### Calculated minimum direct gap, density and volume per atom of crystals that contain carbon

The following table reports calculated minimum direct gap, density and volume per atom for 9 crystals that contain carbon, obtained with PBE in the unnamed code. The mean atomic mass is determined by the composition and is therefore not an outcome of the calculations.

```
crystal	mean atomic mass (u)	minimum direct gap (eV)	density (g/cm³)	volume per atom (Å³)
Cd2AgCCl (P4/mmm)	76.03	0.7	6.7	18.874
SiSn3C4 (P-43m)	54.03	1.7	6.1	14.720
SiPbC2 (P3m1)	64.83	0.6	7.5	14.348
Hf2Si3C5 (P3m1)	50.13	1.2	6.6	12.684
HfSi4C5 (P3m1)	35.09	1.1	5.0	11.577
Si6PbC7 (R3m)	32.84	0.8	4.7	11.527
TiSi3C4 (P3m1)	22.52	1.4	3.4	11.155
SiC (zinc blende)	20.05	4.5	3.2	10.502
SiC11 (Cm)	13.35	2.5	3.4	6.501
```

Of all entries, the volume per atom is largest for Cd2AgCCl, at 18.874 Å³, and smallest for SiC11, at 6.501 Å³. For the majority of entries, a crystal whose volume per atom is larger than that of another also has a higher mean atomic mass. This trend is not without exceptions. SiSn3C4 has a larger volume per atom than SiPbC2 (14.720 Å³ against 14.348 Å³), yet its mean atomic mass is lower (54.03 u against 64.83 u).